## Elastic constant C13, minimum optical phonon frequency and basal-plane phonon-limited resistivity at 300 K for crystals that contain ruthenium

The table lists 9 crystals that contain ruthenium. For each, it gives the elastic constant C13, minimum optical phonon frequency and basal-plane phonon-limited resistivity at 300 K. The values were calculated with PBEsol in the unnamed plane-wave code.

```json
[
  {"crystal": "NbPtIrRu (P4mm)", "C13 (GPa)": 200, "min. optical phonon at Γ (cm⁻¹)": 69.53, "basal-plane phonon-limited resistivity at 300 K (μΩ cm)": 13.46},
  {"crystal": "TiNbPtRu (P4mm)", "C13 (GPa)": 190, "min. optical phonon at Γ (cm⁻¹)": 91.34, "basal-plane phonon-limited resistivity at 300 K (μΩ cm)": 24.32},
  {"crystal": "TaAl2Ru3 (P4/mmm)", "C13 (GPa)": 145, "min. optical phonon at Γ (cm⁻¹)": 92.09, "basal-plane phonon-limited resistivity at 300 K (μΩ cm)": 8.73},
  {"crystal": "RuMoGe (P-6m2)", "C13 (GPa)": 96, "min. optical phonon at Γ (cm⁻¹)": 99.31, "basal-plane phonon-limited resistivity at 300 K (μΩ cm)": 13.09},
  {"crystal": "Ru2SiGe (P4/mmm)", "C13 (GPa)": 147, "min. optical phonon at Γ (cm⁻¹)": 118.54, "basal-plane phonon-limited resistivity at 300 K (μΩ cm)": 4.58},
  {"crystal": "TiGaRu2 (P4/mmm)", "C13 (GPa)": 171, "min. optical phonon at Γ (cm⁻¹)": 122.95, "basal-plane phonon-limited resistivity at 300 K (μΩ cm)": 16.35},
  {"crystal": "AgRu3 (I4/mmm)", "C13 (GPa)": 210, "min. optical phonon at Γ (cm⁻¹)": 132.93, "basal-plane phonon-limited resistivity at 300 K (μΩ cm)": 19.95},
  {"crystal": "Nb2CuRu (I4/mmm)", "C13 (GPa)": 182, "min. optical phonon at Γ (cm⁻¹)": 147.33, "basal-plane phonon-limited resistivity at 300 K (μΩ cm)": 29.93},
  {"crystal": "TiCuRuW (P4mm)", "C13 (GPa)": 181, "min. optical phonon at Γ (cm⁻¹)": 167.98, "basal-plane phonon-limited resistivity at 300 K (μΩ cm)": 14.63}
]
```

Elastic constant C13 and basal-plane phonon-limited resistivity at 300 K tended to rise together. A higher elastic constant C13 usually came with a higher basal-plane phonon-limited resistivity at 300 K. An exception appeared with NbPtIrRu. Its elastic constant C13 of 200 GPa exceeded the 171 GPa of TiGaRu2. Its basal-plane phonon-limited resistivity at 300 K of 13.46 μΩ cm was nonetheless lower than that of TiGaRu2, which was 16.35 μΩ cm.